**Table of change in volume per atom and distance to the site's neighbours for gallium-doped crystals**

Below are 12 gallium-doped crystals. We calculated their change in volume per atom and distance to the site's neighbours with PBE, using the unnamed code.

\begin{tabular}{lrrrr}
\hline
crystal & crystal structure & defect & change in volume (\%) & mean distance to neighbours (Å) \\
\hline
Al2Mo & Cmmm & Ga-doped, cell of 54 atoms & 0.08 & 2.78 \\
SiGeO4 & Cmmm & Ga-doped, cell of 48 atoms & 1.79 & 1.96 \\
ZrTiPb2O6 & I4mm & Ga-doped, cell of 30 atoms & 1.29 & 2.13 \\
ZnSiN2 & Pna2\_1 & Ga-doped, cell of 32 atoms & 1.79 & 1.93 \\
ZrSi2 & Fddd & Ga-doped, cell of 36 atoms & 0.60 & 3.00 \\
CuAg11Sn4 & Fmm2 & Ga-doped, cell of 32 atoms & -1.19 & 2.94 \\
Fe3Co5Pt2 & P4/mmm & Ga-doped, cell of 40 atoms & 0.44 & 2.51 \\
GeSn7 & P-43m & Ga-doped, cell of 32 atoms & -0.17 & 2.71 \\
Zn2Al5 & C2/m & Ga-doped, cell of 35 atoms & 0.43 & 2.87 \\
HfSi5N8 & Pm & Ga-doped, cell of 42 atoms & 1.70 & 1.90 \\
Co3NiSi8 & Pmmm & Ga-doped, cell of 24 atoms & 1.19 & 2.41 \\
WSi2 & P6\_222 & Ga-doped, cell of 27 atoms & 0.72 & 2.66 \\
\hline
\end{tabular}

Compare the distance to the site's neighbours and change in volume per atom columns. Mostly, where the distance to the site's neighbours is larger, the change in volume per atom is smaller. Not all crystals follow it. Ga-doped ZrSi2 has a larger distance to the site's neighbours than Ga-doped GeSn7, 3.00 Å versus 2.71 Å. Its change in volume per atom, however, is larger: 0.60 % versus −0.17 %. The distance to the site's neighbours spans from 1.90 Å for Ga-doped HfSi5N8 to 3.00 Å for Ga-doped ZrSi2.